Table of electron affinity, band gap and ionisation energy for sheets that contain tellurium

This file holds electron affinity, band gap and ionisation energy for 6 sheets that contain tellurium. The values come from rev-vdW-DF2 calculations run in VASP 6.6.1. The crystal structures were relaxed with PBE+D3(BJ) before these calculations.

```json
[
  {"crystal": "Bi2Te2Se", "form": "single layer", "electron affinity (eV)": 4.66, "band gap (eV)": 0.873, "ionisation energy (eV)": 5.532},
  {"crystal": "CuTe2Cl", "form": "3 layers", "electron affinity (eV)": 4.65, "band gap (eV)": 0.588, "ionisation energy (eV)": 5.238},
  {"crystal": "Bi2Te3", "form": "3 layers", "electron affinity (eV)": 4.65, "band gap (eV)": 0.446, "ionisation energy (eV)": 5.095},
  {"crystal": "Ga5InTe6", "form": "2 layers", "electron affinity (eV)": 3.96, "band gap (eV)": 1.119, "ionisation energy (eV)": 5.082},
  {"crystal": "BiSbTe3", "form": "2 layers", "electron affinity (eV)": 4.58, "band gap (eV)": 0.445, "ionisation energy (eV)": 5.020},
  {"crystal": "WTeS", "form": "2 layers", "electron affinity (eV)": 3.92, "band gap (eV)": 0.939, "ionisation energy (eV)": 4.858}
]
```

In most cases, the ionisation energy is higher where the electron affinity is larger. This is a tendency, not a rule. One exception is BiSbTe3. It has a larger electron affinity than Ga5InTe6 (4.58 eV against 3.96 eV), but its ionisation energy is lower (5.020 eV against 5.082 eV). The 3 crystals that contain bismuth have a mean electron affinity of 4.63 eV. The others have a mean of 4.18 eV.